Young's modulus, volume per atom and elastic constant C33 of crystals that contain germanium

Here we turn to 10 crystals that contain germanium, whose Young's modulus, volume per atom and elastic constant C33 were calculated with LDA. All calculations were made in CP2K, and the table below sets out the results.

\begin{tabular}{lrrr}
\hline
crystal & Young's modulus (GPa) & volume per atom (Å³) & C33 (GPa) \\
\hline
Y2Ge2Te5 (P-3m1) & 56.47 & 29.30 & 57.5 \\
GeSnTe2 (P4/mmm) & 93.57 & 28.06 & 157.7 \\
GeBi2Te2Se2 (R-3m) & 56.83 & 27.20 & 73.6 \\
GeBi2Se4 (R3m) & 41.67 & 26.23 & 51.8 \\
SiGe2Pb (P3m1) & 97.11 & 24.70 & 143.0 \\
Ge2Sn2TeSe3 (P4/mmm) & 93.99 & 24.60 & 162.2 \\
HgGeTeSe (P4/mmm) & 75.84 & 24.13 & 116.9 \\
Ge2Sb2Se5 (P-3m1) & 87.40 & 23.59 & 67.7 \\
GeS2 (I-42d) & 44.85 & 21.70 & 59.0 \\
Al2Ge2S5 (P-3m1) & 57.92 & 18.02 & 60.5 \\
\hline
\end{tabular}

The highest Young's modulus in the table belongs to SiGe2Pb (97.11 GPa), the lowest to GeBi2Se4 (41.67 GPa). On the whole, the elastic constant C33 is higher where the Young's modulus is higher. This is a tendency, not a strict law. Compare Y2Ge2Te5 with GeS2. The Young's modulus is 56.47 GPa for Y2Ge2Te5 and 44.85 GPa for GeS2, so that of Y2Ge2Te5 is higher. Even so, the elastic constant C33 of Y2Ge2Te5, 57.5 GPa, is lower than that of GeS2, 59.0 GPa.